Calculated elastic constant C11 and shear modulus for crystals of space group P4/nmm that contain nitrogen

Listed below are 17 crystals of space group P4/nmm that contain nitrogen with their elastic constant C11 and shear modulus, all calculated in the unnamed code with PBEsol.

<table>
<tr><th>crystal</th><th>C11 (GPa)</th><th>shear modulus (GPa)</th></tr>
<tr><td>Lu2BiN</td><td>129.9</td><td>25.0</td></tr>
<tr><td>Gd2BiN</td><td>126.5</td><td>33.2</td></tr>
<tr><td>ThNCl</td><td>188.3</td><td>46.7</td></tr>
<tr><td>TaAlN</td><td>446.7</td><td>65.2</td></tr>
<tr><td>TaSeN</td><td>275.3</td><td>66.3</td></tr>
<tr><td>CaPdBN</td><td>203.4</td><td>71.9</td></tr>
<tr><td>TiTa2N</td><td>321.6</td><td>72.7</td></tr>
<tr><td>TaSN</td><td>312.3</td><td>76.0</td></tr>
<tr><td>TiV2N</td><td>365.4</td><td>88.0</td></tr>
<tr><td>TiMo2N</td><td>449.3</td><td>126.6</td></tr>
<tr><td>ZrVN</td><td>398.3</td><td>140.4</td></tr>
<tr><td>ZrNbN2</td><td>524.0</td><td>148.3</td></tr>
<tr><td>NbRuN</td><td>508.0</td><td>154.7</td></tr>
<tr><td>VWN</td><td>575.6</td><td>161.9</td></tr>
<tr><td>ZrHfN2</td><td>485.8</td><td>166.0</td></tr>
<tr><td>TiNbN2</td><td>553.4</td><td>177.1</td></tr>
<tr><td>TaCrN</td><td>610.2</td><td>187.3</td></tr>
</table>

- Crystals with a higher shear modulus tend to have a higher elastic constant C11, though not in every case.
- Compared with TaAlN, TaSN has the higher shear modulus (76.0 GPa against 65.2 GPa) and still the lower elastic constant C11 (312.3 GPa against 446.7 GPa).
- A mean elastic constant C11 of 528.5 GPa holds for the 3 crystals that contain niobium, and one of 349.2 GPa for the others.
- At 610.2 GPa, the elastic constant C11 of TaCrN is the highest in the table. That of Gd2BiN, at 126.5 GPa, is the lowest.